The table below lists the mean nearest-neighbour distance and formation energy of 17 crystals that contain sulfur, calculated with optB88-vdW in CP2K 2026.2.

```
crystal,mean nearest-neighbour distance (Å),formation energy (eV/atom)
Ca4Te3S (Pm-3m),3.11,-1.896
Hf3Se2S4 (P-3m1),2.60,-1.732
ZrSeS (P3m1),2.62,-1.622
ZrSeS (R3m),2.64,-1.452
TiSnS4 (P-3m1),2.53,-0.979
NbMoSe2S2 (Cm),2.49,-0.959
HfSn3SeS7 (Pm),2.59,-0.758
HfSn3Se3S5 (Pm),2.63,-0.715
Pb2SeS (R-3m),3.06,-0.686
PdSiS3 (C2/m),2.20,-0.680
SiS2 (CdI2 type),2.33,-0.679
NbGaS4 (R-3m),2.56,-0.654
GeSn3Se3S5 (Pm),2.61,-0.352
NbSn3Se3S5 (P3m1),2.68,-0.340
Sn3Se5S (P3m1),2.76,-0.319
GeS (zinc blende),2.65,-0.137
Re4Te7S (Cm),2.65,0.133
```

Within this table, formation energy cannot be predicted from mean nearest-neighbour distance in any evident way. A pair with nearly identical mean nearest-neighbour distance is HfSn3Se3S5 and Re4Te7S, at 2.63 Å and 2.65 Å. Their values of formation energy, -0.715 eV/atom and 0.133 eV/atom, are quite different. The lowest formation energy is obtained for Ca4Te3S (-1.896 eV/atom) and the highest formation energy for Re4Te7S (0.133 eV/atom).